### Band gaps of crystals that contain sulfur

Given below are band gaps of 8 crystals that contain sulfur, as calculated with PBE using FLEUR. Prior to these calculations, all structures had been relaxed with LDA. The mean atomic mass is given by the chemical formula alone and was not calculated.

```
crystal,structure,band gap (eV),mean atomic mass (u)
Hg2SeS,R3m,0.000,128
Bi4Te3S3,Immm,0.000,131
SnPbSeS,P4/mmm,0.000,109
AlCuSeS,R3m,0.330,50
IrSbS,Pmn2_1,0.580,115
Cd2SeS,R3m,0.789,84
Zn2SeS,P3m1,1.656,60
Zn2SeS,R3m,1.669,60
```

- The band gap decreases at each step down the group: Zn2SeS (R3m) 1.669 eV, Cd2SeS 0.789 eV, Hg2SeS 0.000 eV.
- A larger band gap mostly goes with a lower mean atomic mass here.
- Against this trend, the mean atomic mass of Cd2SeS (84 u) is higher than that of AlCuSeS (50 u), even though the band gap of Cd2SeS (0.789 eV) is larger than that of AlCuSeS (0.330 eV).